## Table of electron affinity and ionisation energy for films with (110) faces that contain oxygen

For each of 10 films with (110) faces that contain oxygen, the table records the electron affinity and ionisation energy as calculated with PBE in CP2K. Before these calculations, the structures were relaxed with PBEsol.

| crystal | crystal structure | film | electron affinity (eV) | ionisation energy (eV) |
|---|---|---|---|---|
| GeSnO4(110) | I4_1md | 9.2 Å | 6.5 | 8.076 |
| IrSnO4(110) | I4_1md | 9.3 Å | 6.2 | 6.318 |
| SiGeO4(110) | I4_1md | 4.3 Å | 5.5 | 8.649 |
| ZrSiO4(110) | F-43m | 8.8 Å | 4.8 | 5.814 |
| NbGaO4(110) | C2/m | 7.2 Å | 3.9 | 7.407 |
| Mg3Zn2O5(110) | I4/mmm | 4.2 Å | 2.9 | 5.061 |
| ZrHfO4(110) | I4_1/a | 3.6 Å | 2.4 | 6.169 |
| Mg3ZnO4(110) | P4/mmm | 10.6 Å | 2.4 | 4.834 |
| Cs2NiO2(110) | I4/mmm | 12.3 Å | 2.3 | 3.469 |
| Y2Si2O7(110) | C2/m | 10.7 Å | 2.0 | 6.308 |

At one end of the range stands SiGeO4(110), with an ionisation energy of 8.649 eV. At the other stands Cs2NiO2(110), with 3.469 eV. Crystals with a larger electron affinity tend to have a higher ionisation energy as well, although the relation is not strict. The tendency does not hold for Mg3Zn2O5(110) and Y2Si2O7(110). With an electron affinity of 2.9 eV, Mg3Zn2O5(110) exceeds Y2Si2O7(110) (2.0 eV), while its ionisation energy of 5.061 eV is lower than the 6.308 eV of Y2Si2O7(110).